Crystals of four elements, calculated density and mean nearest-neighbour distance

The following density and mean nearest-neighbour distance values were obtained from unnamed-code calculations with r2SCAN+D3(BJ)-ATM. The set comprised 13 crystals of four elements.

| crystal | structure | density (g/cm³) | mean nearest-neighbour distance (Å) |
|---|---|---|---|
| Ti3Br2Cl4F6 | C2/m | 2.655 | 2.0747 |
| ZrTiN2O | I4mm | 3.842 | 1.9280 |
| Li3Al2GaO6 | C2/m | 4.064 | 1.9557 |
| Al4GaSbAs4 | R3m | 4.186 | 2.4647 |
| Al2In2As3P | Fmm2 | 4.560 | 2.4571 |
| HfNb2SnS8 | P3m1 | 4.821 | 2.5141 |
| ZrTi2VSi4 | Pmmm | 4.950 | 2.5732 |
| Al2InBSb4 | R3m | 4.991 | 2.5423 |
| Cd2GeSnAs4 | I-4 | 5.617 | 2.5109 |
| La2YAl3O9 | P-3m1 | 6.234 | 2.0219 |
| Sr2HfSiO6 | Fm-3m | 6.888 | 2.0141 |
| YScTa2O8 | P2 | 7.151 | 1.9599 |
| BaHfAl2O6 | R32 | 7.204 | 1.9892 |

The density and the mean nearest-neighbour distance appeared unrelated for this set. The mean density was 3.816 g/cm³ among the 3 crystals that contain titanium and 5.572 g/cm³ among the rest. The density ranged from 2.655 g/cm³ for Ti3Br2Cl4F6 to 7.204 g/cm³ for BaHfAl2O6.